Films with (101) faces: electron affinity, band gap, ionisation energy and mean nearest-neighbour distance

For 8 films with (101) faces, electron affinity, band gap, ionisation energy and mean nearest-neighbour distance were calculated with LDA using CP2K 2026.2 and are tabulated below.

```
crystal	crystal structure	film	electron affinity (eV)	band gap (eV)	ionisation energy (eV)	mean nearest-neighbour distance (Å)
InTlSe2(101)	I4/mcm	7.6 Å	3.90	1.120	5.02	2.6744
Bi2SeO2(101)	I4/mmm	3.7 Å	3.88	1.498	5.37	2.2773
ZrO2(101)	P4_2/nmc	11.8 Å	3.61	3.583	7.19	2.0736
Ge3Se2O4(101)	–	7 Å, Se at the surface	4.67	0.672	5.35	1.9535
Ti2SeO3(101)	–	10 Å, Se at the surface	5.64	0.854	6.49	1.9188
Ti2SO3(101)	–	10 Å, S at the surface	5.80	1.494	7.29	1.8870
TiO2(101)	–	10 Å, O at the surface	4.88	2.037	6.92	1.8241
GeO2(101)	–	7 Å, O at the surface	4.91	2.547	7.46	1.7568
```

The largest band gap belongs to ZrO2(101), at 3.583 eV. The smallest band gap belongs to Ge3Se2O4(101), at 0.672 eV. Where the ionisation energy is higher, the band gap is mostly larger as well. Ti2SO3(101) is an exception: its ionisation energy is higher than that of TiO2(101) (7.29 eV against 6.92 eV), yet its band gap is smaller (1.494 eV against 2.037 eV). Mean band gap: 1.036 eV for the 4 crystals that contain selenium, 2.415 eV for the rest.